## Calculated values of density and volume per atom for crystals that contain hafnium

For 16 crystals that contain hafnium, we calculated the density and volume per atom with PBE, using Quantum ESPRESSO. The results are given below. No calculation enters the mean atomic mass, which is fixed by the chemical formula.

| crystal | mean atomic mass (u) | density (g/cm³) | volume per atom (Å³) |
|---|---|---|---|
| HfNbN2 (I4_1/amd) | 75 | 11.04 | 11.262 |
| HfTa2Nb2C5 (Imm2) | 79 | 11.39 | 11.466 |
| HfSiS (P4/nmm) | 80 | 7.88 | 16.765 |
| Hf5TiN6 (P-3m1) | 85 | 12.44 | 11.391 |
| KSrHfBiO6 (F-43m) | 61 | 6.94 | 14.594 |
| Hf2InAuO6 (P4/mmm) | 76 | 9.38 | 13.535 |
| HfTiMoN3 (Imm2) | 61 | 9.55 | 10.556 |
| HfFe2O4 (spinel) | 51 | 7.03 | 11.958 |
| SrHfSb2S2 (P4mm) | 96 | 6.43 | 24.681 |
| HfTiO4 (P4/nbm) | 48 | 7.59 | 10.581 |
| Zr2Hf3N5 (C2/m) | 79 | 11.01 | 11.882 |
| Zr2HfN3 (I4/mmm) | 67 | 9.30 | 11.994 |
| BaSrHfTiO6 (F-43m) | 55 | 6.69 | 13.582 |
| HfMoN2 (P4/nmm) | 76 | 11.49 | 10.925 |
| SrSc2HfO6 (P4/mmm) | 45 | 5.86 | 12.808 |
| HfNbCr2N2 (P4mm) | 67 | 9.62 | 11.604 |

Where the density is higher, the volume per atom is usually smaller. The trend does not hold for Zr2Hf3N5 and HfTiO4. Although the density of Zr2Hf3N5 is higher (11.01 g/cm³ compared with 7.59 g/cm³), its volume per atom is larger, at 11.882 Å³ against 10.581 Å³. Zr2Hf3N5 is denser than HfTiO4 although its volume per atom is larger, because its mean atomic mass is higher (79 u against 48 u). Of the crystals in the table, Hf5TiN6 has the highest density (12.44 g/cm³) and SrSc2HfO6 the lowest density (5.86 g/cm³). For the 4 crystals that contain strontium, the mean density is 6.48 g/cm³. The remaining crystals average 9.81 g/cm³. Whether each of these crystals can be synthesised is not established by such calculations. Some of them exist only on paper.